This table collects calculated maximum zone-centre phonon frequency without LO shift, formation energy, minimum optical phonon frequency and lattice parameter a for 8 crystals of space group P3m1 that contain carbon. The calculations used PET-OMat-S and were carried out in UPET.

```
crystal	max. phonon at Γ, no LO shift (cm⁻¹)	formation energy (eV/atom)	min. optical phonon at Γ (cm⁻¹)	a (Å)
TiV3SnC3	592.78	0.47	-89.58	3.35
V8Al2C3N3	709.50	-0.76	67.21	2.92
Hf2NbCN2	628.19	-1.37	92.89	3.22
VW2CN2	686.90	-0.50	104.80	2.87
HfTaVC3	641.18	-0.69	108.37	3.15
Ti2VCN2	655.40	-1.30	126.12	3.00
NbWC	642.77	-0.30	144.08	3.10
TiVC	626.50	-0.57	233.66	2.96
```

As a rule, the lattice parameter a falls as the maximum zone-centre phonon frequency without LO shift rises, although individual crystals deviate. The tendency does not hold for HfTaVC3 and TiVC. Although HfTaVC3 has a higher maximum zone-centre phonon frequency without LO shift (641.18 cm⁻¹ against 626.50 cm⁻¹), its lattice parameter a is larger (3.15 Å against 2.96 Å).

Imaginary phonon frequencies are listed as negative numbers in this table. Any such entry means the structure is not stable in its current form.